Distance to the site's neighbours and change in volume per atom of point defects in crystals that contain oxygen

The table below contains 8 point defects in crystals that contain oxygen. For each of them it gives the distance to the site's neighbours and change in volume per atom, which were calculated with PBEsol using Quantum ESPRESSO.

| crystal | crystal structure | defect | mean distance to neighbours (Å) | change in volume (%) |
|---|---|---|---|---|
| AgO | P4_2/mmc | 25% Li | 2.020 | -8.82 |
| Na2GeO3 | Cmc2_1 | B-doped, cell of 36 atoms | 1.486 | -2.85 |
| ZnO | wurtzite | 25% N | 1.952 | -0.87 |
| YCuSO | Pmm2 | N-doped, +1.6% biaxial strain in the (001) plane, cell of 32 atoms | 2.077 | 0.32 |
| CdO | rock salt | 6.25% In | 2.225 | 0.45 |
| LiCrO2 | R-3m | F-doped, cell of 28 atoms | 2.147 | 1.33 |
| SnO2 | P4_2/mnm | Ge-doped, cell of 24 atoms | 2.315 | 6.82 |
| NaNO3 | R-3c | 16.7% F | 2.115 | 7.12 |

The distance to the site's neighbours and the change in volume per atom tend to go together in this table: a larger distance to the site's neighbours usually comes with a larger change in volume per atom. CdO with 6.25% In and NaNO3 with 16.7% F go against this tendency. The distance to the site's neighbours of CdO with 6.25% In (2.225 Å) is larger than that of NaNO3 with 16.7% F (2.115 Å), yet its change in volume per atom (0.45 %) is smaller than the change in volume per atom of NaNO3 with 16.7% F (7.12 %). The distance to the site's neighbours ranges from 1.486 Å for B-doped Na2GeO3 to 2.315 Å for Ge-doped SnO2.